## Effective electron mass and band gap of crystals of space group Cm that contain oxygen

For 12 crystals of space group Cm that contain oxygen we computed the effective electron mass and band gap with PBE in GPAW, and the results are collected in the table.

```
crystal      electron mass (mₑ)  band gap (eV)
Zn5CdO6                    0.10          0.449
In2Cd3GeO8                 0.13          0.343
MgZn4CdO6                  0.16          0.806
MgZn5O6                    0.19          1.084
MgCdSn2O6                  0.23          1.255
Zn4GeSn3O12                0.30          1.559
Zn4Ge3SnO12                0.32          2.011
Mg2SiSnO6                  0.34          2.448
LaY5O9                     1.13          3.891
CaZrO3                     1.19          3.086
SrZrO3                     1.35          3.627
MgZrO3                     1.47          3.030
```

If you compare two crystals from the table, the one with the larger band gap usually also has the larger effective electron mass. Compare LaY5O9 with MgZrO3. Although LaY5O9 has a larger band gap (3.891 eV versus 3.030 eV), its effective electron mass is smaller (1.13 mₑ versus 1.47 mₑ). Among these crystals, In2Cd3GeO8 has the smallest band gap, 0.343 eV, while LaY5O9 has the largest band gap, 3.891 eV.